Worked example: electron affinity, minimum direct gap and ionisation energy of films with (110) faces

The table below lists the electron affinity, minimum direct gap and ionisation energy of 10 films with (110) faces, all calculated with PBE+D3 in CP2K. All crystal structures were first relaxed with PBEsol, and the calculations were then done on those structures.

```
crystal        crystal structure                    film  electron affinity (eV)  minimum direct gap (eV)  ionisation energy (eV)
RbK2Cl3(110)              I4/mmm                  12.7 Å                    1.17                      5.0                   6.146
KHS(110)                  P2_1/m                   9.5 Å                    1.35                      3.2                   4.583
Cs2RbI3(110)              I4/mmm                   3.8 Å                    1.41                      3.7                   5.046
Na2BrCl(110)              P4/mmm                   5.8 Å                    2.10                      4.8                   6.850
AlN(110)                       –  9 Å, Al at the surface                    3.53                      1.1                   4.634
Al2GaN3(110)                   –  9 Å, Ga at the surface                    4.16                      0.4                   4.568
CdGeAs2(110)                   –  8 Å, As at the surface                    4.20                      0.8                   4.809
InCuSe2(110)               I-42d                   6.1 Å                    4.39                      1.0                   5.085
InAs(110)            zinc blende                   6.5 Å                    4.46                      0.9                   4.858
Cd2As2O7(110)               C2/m                  16.4 Å                    5.40                      2.1                   7.263
```

If we sort by electron affinity, Cd2As2O7(110) comes out on top with 5.40 eV and RbK2Cl3(110) ends up last with 1.17 eV. Now compare electron affinity with minimum direct gap. On the whole, the crystals with a larger electron affinity are the ones whose minimum direct gap is smaller. Compare Cd2As2O7(110) and Al2GaN3(110). Cd2As2O7(110) has the larger electron affinity, 5.40 eV against 4.16 eV. But its minimum direct gap, 2.1 eV, is larger than the 0.4 eV of Al2GaN3(110). The 3 crystals that contain arsenic have a mean electron affinity of 4.69 eV. For the others, the mean is 2.59 eV.